**Density, formation energy and mean nearest-neighbour distance for a set of crystals that contain bismuth**

The table below lists the density, formation energy and mean nearest-neighbour distance of 11 crystals that contain bismuth, calculated with PBE in VASP 6.6.1. The column with the mean atomic mass is derived from the formula, not from the calculated results.

\begin{tabular}{lrrrrr}
\hline
crystal & structure & density (g/cm³) & formation energy (eV/atom) & mean nearest-neighbour distance (Å) & mean atomic mass (u) \\
\hline
Li2BiSbO6 & R3 & 5.871 & -1.4471 & 2.049 & 44.1 \\
Sr4Pd8BiSbAs4P2 & I4mm & 7.468 & -0.7310 & 2.705 & 94.7 \\
Sc2AlBi3 & P-6m2 & 7.381 & -0.2852 & 3.013 & 124.0 \\
AlGaBiAs & R3m & 5.552 & -0.0992 & 2.568 & 95.2 \\
Sn5Bi & R-3m & 6.978 & 0.0896 & 3.151 & 133.8 \\
ZnBi2O6 & Pmn2\_1 & 7.610 & -0.8307 & 2.107 & 64.4 \\
Ga2InBi3 & P3m1 & 6.817 & 0.0197 & 2.821 & 146.9 \\
Hg3BiAs & Cmme & 10.169 & 0.1542 & 2.900 & 177.1 \\
Ge2BiSb3Te8 & Pm & 6.572 & 0.0016 & 2.942 & 124.3 \\
Mn3BiO8 & R-3m & 5.315 & -1.4677 & 1.946 & 41.8 \\
NiSnBi2O8 & C2/m & 7.265 & -0.9082 & 1.942 & 60.3 \\
\hline
\end{tabular}

Where a crystal has a higher mean atomic mass than another, its formation energy is in most cases higher as well. Exceptions exist, such as Sc2AlBi3 compared with AlGaBiAs. The mean atomic mass of Sc2AlBi3 (124.0 u) is higher than that of AlGaBiAs (95.2 u), but its formation energy (-0.2852 eV/atom) is lower than -0.0992 eV/atom. In terms of formation energy, Hg3BiAs comes out on top with 0.1542 eV/atom, and Mn3BiO8 at the bottom with -1.4677 eV/atom.